Results for point defects in crystals that contain niobium: maximum shift of a host atom and maximum atomic spin moment

For 15 point defects in crystals that contain niobium, the maximum shift of a host atom and maximum atomic spin moment were calculated with PBEsol using VASP. The results are given in the table below.

| crystal | crystal structure | defect | max. shift of a host atom (Å) | max. spin moment of an atom (μB) |
|---|---|---|---|---|
| Li2NbCo3O8 | R-3m | Co vacancy, cell of 27 atoms | 0.3 | 0.6 |
| LiNbO3 | R3c | Nb vacancy, cell of 39 atoms | 0.6 | 0.8 |
| LaYNb2O8 | C2 | Nb vacancy (site 1 of 2), cell of 23 atoms | 1.9 | 0.3 |
| TaNbV2O8 | Cmm2 | Nb-on-V antisite (site 2 of 2), cell of 24 atoms | 0.1 | 1.8 |
| Na2TaNbO6 | C2 | Nb interstitial, cell of 31 atoms | 2.7 | 0.5 |
| NbCu3S4 | P-43m | Cu-on-Nb antisite, cell of 32 atoms | 0.1 | 0.2 |
| NbCu3Se2S2 | Cmm2 | Nb vacancy, cell of 31 atoms | 0.2 | 0.1 |
| NbFeO4 | P2/c | Fe vacancy, cell of 23 atoms | 0.2 | 3.9 |
| YScNb2O8 | P2 | Y-on-Nb antisite (6-fold site), cell of 24 atoms | 0.7 | 0.2 |
| Ti2NbCo8W | Pmm2 | Ti vacancy (next to 12 Co, 2 Nb and 2 Ti), cell of 23 atoms | 0.3 | 0.2 |
| Y2TaNbO8 | C2 | Y vacancy (site 1 of 2), cell of 23 atoms | 0.2 | 0.4 |
| TaNb2N3 | R32 | Nb vacancy, −1% biaxial strain in the (0001) plane, cell of 23 atoms | 0.1 | 0.1 |
| TaNbCo4 | F-43m | Co-on-Ta antisite, cell of 24 atoms | 0.2 | 1.0 |
| TaNbMn4 | F-43m | Mn-on-Nb antisite, cell of 24 atoms | 0.1 | 2.7 |
| LuNbO4 | P2/c | Lu vacancy, cell of 23 atoms | 0.3 | 0.5 |

The maximum atomic spin moment and the maximum shift of a host atom did not show any consistent trend with respect to each other in this set.